### Calculated net spin moment per atom and density of crystals that contain nickel

The following table gives 14 crystals that contain nickel together with their net spin moment per atom and density, as obtained from PBE calculations run in VASP. The mean atomic mass was not obtained from the calculations but simply worked out from each formula.

| crystal | net moment per atom (μB) | density (g/cm³) | mean atomic mass (u) |
|---|---|---|---|
| Zn3Ni2Si (Fd-3m) | 0.00 | 7.337 | 56.9 |
| Sc2Ni2Sn (P4/mbm) | 0.00 | 6.285 | 65.2 |
| YFeNi4O8 (F-43m) | 0.07 | 5.530 | 36.3 |
| La4Ni3O8 (I4/mmm) | 0.11 | 6.891 | 57.3 |
| SrNi4PbO6 (Cmmm) | 0.15 | 6.272 | 52.1 |
| Al2CoNi (I4/mmm) | 0.17 | 5.980 | 42.9 |
| Ni2CuO3 (I4/mmm) | 0.55 | 6.713 | 38.2 |
| NdNiO3 (cubic perovskite) | 0.57 | 7.665 | 50.2 |
| Ni2CuO3 (Cmmm) | 0.60 | 6.706 | 38.2 |
| MnNi5Pt6 (P4/mmm) | 0.78 | 15.411 | 126.6 |
| MnIn2Ni (P4/mmm) | 0.80 | 8.520 | 85.8 |
| Fe3Ni2Pt (Cmmm) | 1.63 | 10.863 | 80.0 |
| Fe6Co4NiPd (I4/mmm) | 2.02 | 8.560 | 61.3 |
| Mn6NiPt5 (Pmmm) | 2.20 | 12.826 | 113.6 |

The 3 crystals that contain platinum have a mean net spin moment per atom of 1.54 μB, while the rest average 0.46 μB. The density follows the net spin moment per atom fairly well here. In most pairs of crystals, the one with the larger net spin moment per atom also has the higher density.

Not every pair follows this pattern. Compare Al2CoNi and Zn3Ni2Si: Al2CoNi has the larger net spin moment per atom, 0.17 μB to 0.00 μB, and still its density, 5.980 g/cm³, is lower than the 7.337 g/cm³ of Zn3Ni2Si. Another exception is found with Fe6Co4NiPd and MnNi5Pt6. Fe6Co4NiPd has the larger net spin moment per atom of the two (2.02 μB against 0.78 μB), yet its density is lower than that of MnNi5Pt6 (8.560 g/cm³ against 15.411 g/cm³). As a rule, PBE gives slightly larger volumes than measurement does, and therefore slightly lower densities.